## Crystals of four elements: effective electron mass, effective hole mass and band gap

Calculated effective electron mass, effective hole mass and band gap for 13 crystals of four elements. Method: LAK. Code: VASP. Before these runs, all structures were relaxed with r2SCAN. Mean atomic mass was taken from the chemical formula. No calculation involved.

```
crystal	structure	electron mass (mₑ)	hole mass (mₑ)	mean atomic mass (u)	band gap (eV)
SnPb4Se2S3	I4/mmm	0.20	0.2	120.16	0.7
Al3In2Sb2As3	R3m	0.10	0.2	77.89	0.3
AlGa2BAs4	Cm	0.29	0.2	59.62	1.0
AlInSbP	P3m1	0.13	0.2	73.63	0.8
AlGaCdTe4	I-4	0.57	0.3	102.79	2.0
Cd2PbTe2Se	Cm	0.43	0.6	127.70	1.6
Cs3SbAsI9	P3m1	0.27	1.0	124.11	1.6
TaInPb2O6	I4/m	0.33	1.1	80.62	3.0
Ba3In2S3O3	Imm2	0.43	1.1	71.44	1.2
HfSi3PbO9	P-6c2	1.53	1.2	43.85	4.1
CaMgHN	C2	1.29	1.2	19.85	2.8
Ca3HfTiO7	I4mm	0.75	1.4	38.22	2.3
Sc2Al3B3N8	Pm	1.71	1.4	19.71	2.8
```

Where the effective electron mass is larger, the effective hole mass is mostly larger as well. AlGaCdTe4 is an exception with respect to TaInPb2O6. Its effective electron mass is larger (0.57 mₑ against 0.33 mₑ), but its effective hole mass is smaller (0.3 mₑ against 1.1 mₑ).